# Computed maximum zone-centre phonon frequency without LO shift, elastic constant C44 and transverse speed of sound for crystals of space group P4mm that contain silicon

This table collects calculated maximum zone-centre phonon frequency without LO shift, elastic constant C44 and transverse speed of sound for 19 crystals of space group P4mm that contain silicon, obtained with PET-OMat-S in UPET 0.3.1.

| crystal | max. phonon at Γ, no LO shift (cm⁻¹) | C44 (GPa) | transverse speed of sound (km/s) |
|---|---|---|---|
| NiPd3PtSi5 | 352.06 | 11.9 | 1.11 |
| CaIn2Si2 | 352.09 | 15.6 | 2.23 |
| FeCoSiGe | 363.35 | 19.0 | 2.21 |
| CeDyFe2Si2 | 377.99 | 26.2 | 2.51 |
| Ni2Pt2SiGe | 427.40 | 39.2 | 1.99 |
| CoNi2PtSi8 | 395.80 | 44.0 | 2.63 |
| Ni2Pd2SiGe | 401.24 | 56.4 | 2.46 |
| CoNi2IrSi8 | 390.66 | 57.5 | 2.76 |
| FeCoNi2Si8 | 370.45 | 60.8 | 3.21 |
| CoNi2RuSi8 | 372.97 | 64.9 | 2.97 |
| CoPd3Si2Ge2 | 307.05 | 65.3 | 2.51 |
| CdCoIrSi | 367.60 | 67.0 | 2.51 |
| Ni2Ir2SiGe | 434.96 | 70.0 | 2.31 |
| CoNi2WSi8 | 398.43 | 97.6 | 3.53 |
| WMoSi2Ge2 | 359.40 | 144.3 | 3.90 |
| NbWSi3Ge | 390.08 | 149.4 | 3.95 |
| TaMoSi3Ge | 361.28 | 159.3 | 4.06 |
| W2Mo2Si7Ge | 428.36 | 160.9 | 4.32 |
| VWSi3Ge | 382.32 | 162.6 | 4.15 |

The maximum zone-centre phonon frequency without LO shift ranges from 307.05 cm⁻¹ for CoPd3Si2Ge2 to 434.96 cm⁻¹ for Ni2Ir2SiGe. No clear trend links the maximum zone-centre phonon frequency without LO shift to the elastic constant C44 here.